For 9 films that contain vanadium, density of states near the Fermi level and work function were computed at the PBE level using SIESTA 5.4.2 and are summarized in the table. Input structures were relaxed with PBEsol in a separate step.

| crystal | crystal structure | film | DOS within 0.2 eV of the Fermi level (states/eV per atom) | work function (eV) |
|---|---|---|---|---|
| V2C(10-10) | CdI2 type | 12.4 Å | 0.755 | 2.775 |
| V2O3(0001) | R-3c | 9.5 Å | 0.493 | 2.780 |
| ZrVC2(10-10) | R-3m | 5.4 Å | 0.520 | 3.519 |
| Nb3VN4(11-20) | P-6m2 | 7.3 Å | 0.573 | 3.528 |
| V2Al5(100) | P4/mbm | 13.4 Å | 0.855 | 3.851 |
| VRuSi(110) | half-Heusler | 6.0 Å | 1.293 | 3.898 |
| TaVRu2(110) | P4/mmm | 6.2 Å | 1.005 | 4.386 |
| V2CoRhGe2(100) | Pmn2_1 | 3.7 Å | 1.187 | 4.407 |
| NbVS4(010) | Cmmm | 4.1 Å | 1.275 | 5.350 |

In most cases the work function is larger where the density of states near the Fermi level is higher. For V2C(10-10) and ZrVC2(10-10) the trend does not hold: V2C(10-10) has the higher density of states near the Fermi level (0.755 states/eV per atom, 0.520 states/eV per atom for ZrVC2(10-10)), and its work function of 2.775 eV is smaller than the 3.519 eV of ZrVC2(10-10). For VRuSi(110) and NbVS4(010), density of states near the Fermi level agrees closely (1.293 states/eV per atom against 1.275 states/eV per atom), but work function does not (3.898 eV against 5.350 eV). The work function ranges from 2.775 eV for V2C(10-10) to 5.350 eV for NbVS4(010).